## Crystals of space group Cm: formation energy and band gap

For this exercise I calculated the formation energy and band gap of 10 crystals of space group Cm with PBE+D3(BJ), running Quantum ESPRESSO 7.5, and collected the results in the table below. The mean atomic mass column is taken from the formula, not from the calculations.

| crystal | mean atomic mass (u) | formation energy (eV/atom) | band gap (eV) |
|---|---|---|---|
| Al2GaBN4 | 24 | -0.7473 | 2.95 |
| Al3Ga2InSe4S2 | 60 | -0.6562 | 1.26 |
| GaIn2Se2S | 82 | -0.5272 | 0.62 |
| AlSb2AsP2 | 68 | 0.0594 | 0.26 |
| Sb4SeS5 | 73 | -0.3329 | 0.21 |
| Bi3SbTe6 | 151 | -0.2021 | 0.16 |
| GaCuIBr3 | 83 | -0.6720 | 0.15 |
| InBi2SbTe6 | 142 | -0.2041 | 0.00 |
| In2BiSbTe6 | 133 | -0.2035 | 0.00 |
| Bi2Te2Se | 150 | -0.2087 | 0.00 |

If I take only the 3 crystals that contain aluminium, the mean band gap is 1.49 eV. Without them it is 0.16 eV. A larger band gap tends to come with a lower mean atomic mass here, although the pattern is not strict. Compare Bi3SbTe6 with In2BiSbTe6: with band gap values of 0.16 eV and 0.00 eV, the band gap of Bi3SbTe6 is larger. Its mean atomic mass, however, is higher, at 151 u against 133 u. Keep in mind that PBE+D3(BJ) usually gives band gaps that are smaller than measured.